Minimum direct gaps of crystals that contain rubidium

Here you will find calculated values of the minimum direct gaps for 12 crystals that contain rubidium. The calculations were done with LDA in FLEUR. The geometries were not relaxed with the method used for the values here, but with PBEsol. Please keep in mind that the mean atomic mass follows from the formula alone and did not come out of the calculations.

```
crystal,structure,minimum direct gap (eV),mean atomic mass (u)
CsRbPb2I6,P4/mmm,1.177,139.4
Rb2PtTe2,Immm,1.322,124.2
RbAuSe,Cmcm,1.846,120.5
RbPbBr3,cubic perovskite,1.398,106.5
RbLuSe2,R-3m,2.349,104.6
Rb2Te,antifluorite,1.962,99.5
RbLaSe2,R-3m,2.418,95.6
Rb2PtS2,Immm,1.790,86.0
Rb2Se,antifluorite,1.982,83.3
Rb2PtCl6,Fm-3m,1.708,64.3
RbLaO2,R-3m,3.267,64.1
RbCl,rock salt,4.600,60.5
```

As a general tendency, the mean atomic mass is lower where the minimum direct gap is larger. Not every pair follows the trend. RbLuSe2, whose minimum direct gap is larger than that of Rb2PtCl6 (2.349 eV versus 1.708 eV), has a mean atomic mass of 104.6 u, which is higher than the 64.3 u found for Rb2PtCl6.